## Band gaps computed for crystals of space group Fm-3m

The table listed the band gaps of 11 crystals of space group Fm-3m, calculated with HSE06@PBE in GPAW. Before these calculations, all structures had been relaxed using r2SCAN. Unlike the other columns, the mean atomic mass was derived from the formula rather than calculated.

| crystal | mean atomic mass (u) | band gap (eV) |
|---|---|---|
| AlPb2BiO6 | 75 | 1.687 |
| Tl3BiCl6 | 103 | 2.146 |
| Cs2InAgCl6 | 70 | 2.409 |
| Cs2SnBr6 | 96 | 2.469 |
| Ag2PtCl6 | 69 | 2.736 |
| KYSn2O6 | 46 | 3.475 |
| Cs2SnCl6 | 66 | 4.043 |
| Na2PtH6 | 27 | 4.478 |
| Cs2SiCl6 | 56 | 4.725 |
| Ba2YNbO6 | 55 | 4.880 |
| Cs2SnF6 | 55 | 8.205 |

The crystals with the higher mean atomic mass generally had the smaller band gap. The tendency did not hold for Cs2SiCl6 and KYSn2O6. With a higher mean atomic mass (56 u against 46 u), Cs2SiCl6 nevertheless had the larger band gap of the two (4.725 eV against 3.475 eV). The tendency did not hold for Cs2SnF6 and Na2PtH6 either. Of the two, Cs2SnF6 had the higher mean atomic mass (55 u, against 27 u for Na2PtH6), and yet the band gap of Cs2SnF6, 8.205 eV, was larger than the 4.478 eV of Na2PtH6. No crystal in the table exceeded Cs2SnF6 in band gap, which came to 8.205 eV, and none fell below AlPb2BiO6, at 1.687 eV. Cs2SiCl6 and Cs2SnF6 had nearly the same mean atomic mass, 56 u and 55 u, but clearly different values of band gap, 4.725 eV and 8.205 eV.